The table below lists the volume per atom and density of 13 crystals of space group Pmmn. All values were calculated with PBE in VASP 6.6.1.

```
crystal,volume per atom (Å³),density (g/cm³)
V2S5,28.50,2.2
MgTi2O5,12.52,3.3
MgZn,18.48,4.0
ScAlN2,10.06,4.1
CaCu2O3,12.85,4.6
Sn2SeS,26.29,5.5
AlCo,12.22,5.8
Cu2BrF,15.67,6.0
AlAg,16.83,6.7
TaNbP2,16.21,8.6
Zr2HfN3,11.98,9.3
AgPd,16.44,10.8
PdRh,14.66,11.9
```

- For these crystals, the volume per atom does not follow the density in any clear way.
- In units of u and Å³, the mean atomic mass over the volume per atom gives the density up to a factor of 1.6605, which turns the value into g/cm³.
- At 28.50 Å³, the volume per atom of V2S5 is the largest in this set, while ScAlN2 has the smallest volume per atom, 10.06 Å³.